Below are net spin moment per atom and band gap on the k-point mesh for 8 crystals of four elements. The values come from r2SCAN calculations run in VASP 6.6.1. Structures come from an earlier relaxation with PBE+U. Gaps under 0.1 eV are given as zero.

| crystal | structure | net moment per atom (μB) | gap on the k-point mesh (eV) |
|---|---|---|---|
| Sr4MnIrO8 | P4/mmm | 0.33 | 0.0 |
| LiTaCoO4 | P4_322 | 0.00 | 2.0 |
| Mn3CrCu4O8 | R-3m | 0.94 | 0.0 |
| FeCo2WO6 | P1 | 1.00 | 0.0 |
| La4MnFeO8 | Cmmm | 0.07 | 0.0 |
| Sr3LaVO6 | C2/c | 0.18 | 0.8 |
| Ca2NiMoO6 | Fm-3m | 0.00 | 2.1 |
| Cs2Cr3AgF12 | R-3m | 0.50 | 1.6 |

- Split the table into the 3 crystals that contain manganese and the rest. The mean band gap on the k-point mesh is 0.0 eV in the first group and 1.3 eV in the second.
- Mostly, the net spin moment per atom is smaller in crystals whose band gap on the k-point mesh is larger.
- Against the trend, Cs2Cr3AgF12 has a larger band gap on the k-point mesh than La4MnFeO8, 1.6 eV against 0.0 eV, and a net spin moment per atom that is larger, 0.50 μB against 0.07 μB.